Crystals of two elements: c-axis Drude plasma energy, density and volume per atom

Listed are 10 crystals of two elements with their c-axis Drude plasma energy, density and volume per atom, as calculated with optB88-vdW in SIESTA.

\begin{tabular}{lrrrr}
\hline
crystal & structure & c-axis Drude plasma energy (eV) & density (g/cm³) & volume per atom (Å³) \\
\hline
CaSi2 & R-3m & 2.724 & 2.352 & 22.7 \\
NbS2 & R-3m & 1.348 & 4.329 & 20.1 \\
TaS2 & R-3m & 1.430 & 6.793 & 20.0 \\
TaAl & P4/mmm & 6.292 & 10.196 & 16.9 \\
Ag2Pt & CdI2 type & 5.610 & 13.483 & 16.9 \\
AgPd & WC type & 5.875 & 10.801 & 16.5 \\
CuAg & WC type & 8.710 & 9.421 & 15.1 \\
PtRu & P4/mmm & 9.022 & 16.617 & 14.8 \\
Cu2Pt & CdI2 type & 6.066 & 13.285 & 13.4 \\
ZrH2 & I4/mmm & 3.651 & 5.593 & 9.2 \\
\hline
\end{tabular}

A higher c-axis Drude plasma energy generally goes with a higher density in this set. CuAg departs from this. Its c-axis Drude plasma energy is higher than that of Ag2Pt (8.710 eV against 5.610 eV), yet its density is lower (9.421 g/cm³ against 13.483 g/cm³).